### Maximum gap near the Fermi level and defect formation energy across point defects in crystals that contain phosphorus

Using Quantum ESPRESSO with PBEsol, the maximum gap near the Fermi level and defect formation energy were calculated for 14 point defects in crystals that contain phosphorus, and the results are collected below.

| crystal | crystal structure | defect | max. gap near the Fermi level (eV) | defect formation energy (eV) |
|---|---|---|---|---|
| Na3AlP2 | Ibam | Na vacancy (6-fold site), cell of 23 atoms | 1.483 | 1.750 |
| Al3Ga2P5 | Imm2 | Ga-on-Al antisite (site 2 of 2), cell of 30 atoms | 1.468 | 0.337 |
| Al2GaInP4 | Pm | Al-on-In antisite, cell of 32 atoms | 1.374 | -0.834 |
| Al6AsP5 | P-4m2 | As-on-P antisite (site 3 of 3), cell of 48 atoms | 1.302 | 0.322 |
| Mg3AsP | Pmm2 | Mg vacancy (site 1 of 3), cell of 29 atoms | 1.173 | 2.480 |
| AlGaIn2P4 | I-4 | Al vacancy, cell of 31 atoms | 1.114 | 4.741 |
| AlIn5P6 | Cm | In vacancy (site 2 of 5), cell of 23 atoms | 0.832 | 4.144 |
| BP | zinc blende | P vacancy, cell of 53 atoms | 0.704 | 5.648 |
| GaIn2P3 | P3m1 | In-on-Ga antisite, cell of 24 atoms | 0.635 | 0.219 |
| Ga3AsP2 | I-4m2 | P vacancy, cell of 29 atoms | 0.537 | 3.506 |
| In4SbP3 | P-43m | Sb vacancy, cell of 31 atoms | 0.498 | 2.150 |
| Al6InAs2P5 | Imm2 | P vacancy (site 1 of 5), cell of 27 atoms | 0.464 | 3.920 |
| Ga2In2SbP3 | Cmm2 | Sb-on-Ga antisite, cell of 32 atoms | 0.310 | 1.695 |
| AlGaSbP | Pmm2 | P-on-Ga antisite, cell of 32 atoms | 0.221 | 1.662 |

Of all entries, the maximum gap near the Fermi level is largest for the Na vacancy in Na3AlP2, at 1.483 eV, and smallest for the P-on-Ga antisite in AlGaSbP, at 0.221 eV. Comparing defect formation energy with maximum gap near the Fermi level across the table reveals no clear trend. The 3 crystals that contain antimony have a mean maximum gap near the Fermi level of 0.343 eV, compared with 1.008 eV for the rest.